This table holds calculated values of the mean nearest-neighbour distance, formation energy and density for 9 crystals that contain barium. The calculations were done in UPET 0.3.1 at the PET-OMAD-S level. We should keep in mind that the mean atomic mass comes from the formula alone, not from the calculations.

| crystal | mean atomic mass (u) | mean nearest-neighbour distance (Å) | formation energy (eV/atom) | density (g/cm³) |
|---|---|---|---|---|
| BaHg2As2 (I4/mmm) | 138 | 2.894 | −0.4367 | 8.916 |
| BaSrIN (R3m) | 91 | 2.872 | −1.1947 | 5.371 |
| BaGe2 (CdI2 type) | 94 | 2.817 | −0.5496 | 5.807 |
| BaLi2Ga2 (I4/mmm) | 58 | 2.743 | −0.2904 | 4.154 |
| BaSrZr2S6 (P-6m2) | 60 | 2.700 | −1.7636 | 4.167 |
| BaGaCuP2 (I-4m2) | 67 | 2.600 | −0.6196 | 5.586 |
| BaGaGeH (P3m1) | 70 | 2.141 | −0.5456 | 5.661 |
| BaLi4N2 (I4_1/amd) | 28 | 2.093 | −0.4565 | 3.135 |
| BaHfH6 (C2/m) | 40 | 2.051 | −0.3266 | 7.140 |

Among these crystals, BaHg2As2 has the largest mean nearest-neighbour distance, at 2.894 Å, and BaHfH6 the smallest mean nearest-neighbour distance, at 2.051 Å. There is a general tendency for the mean nearest-neighbour distance to be larger in crystals whose mean atomic mass is higher. An exception appears with BaGaGeH and BaLi2Ga2. The mean nearest-neighbour distance of BaGaGeH is smaller (2.141 Å, against 2.743 Å for BaLi2Ga2), even though BaGaGeH has the higher mean atomic mass (70 u, against 58 u). Calculations of this kind do not tell us whether all of these crystals can actually be made. Some of them exist only on paper.